Calculated values of the formation energy, Poisson's ratio and transverse speed of sound for 13 crystals that contain tungsten are summarized below. The calculations used PET-OMat-S as implemented in UPET 0.3.1.

```
crystal    structure  formation energy (eV/atom)  Poisson's ratio  transverse speed of sound (km/s)
TiW3Si8         Immm                       -0.36            0.205                             4.159
V5W2N7         P-6m2                       -0.98            0.234                             4.894
Cr2WMoN4          Cm                       -0.46            0.246                             4.386
VWC2            Pmm2                       -0.19            0.253                             4.290
WSBr           F-43m                       -0.62            0.258                             1.915
Pt2WSnS8        C2/m                       -0.34            0.265                             1.993
TaNbW2C4        P2/m                       -0.17            0.279                             3.591
NbV3W2C3          R3                       -0.38            0.295                             3.441
ZnWSe4          Pnc2                       -0.18            0.298                             1.885
AlWC2          P-6m2                        0.24            0.330                             3.213
CrNi10W           Cm                        0.01            0.333                             2.771
NiW3      Cu3Au type                        0.18            0.396                             1.923
Nb5W2         I4/mmm                       -0.01            0.431                             1.601
```

The formation energy ranges from -0.98 eV/atom for V5W2N7 to 0.24 eV/atom for AlWC2. Crystals with a higher formation energy tend to have a higher Poisson's ratio as well, although the trend is not strict. Compared with WSBr, TiW3Si8 has a higher formation energy (-0.36 eV/atom versus -0.62 eV/atom) but a Poisson's ratio that is lower (0.205 versus 0.258), contrary to the general tendency. Averaged over the 3 crystals that contain vanadium, the formation energy is -0.52 eV/atom. For the remaining crystals, the average is -0.17 eV/atom.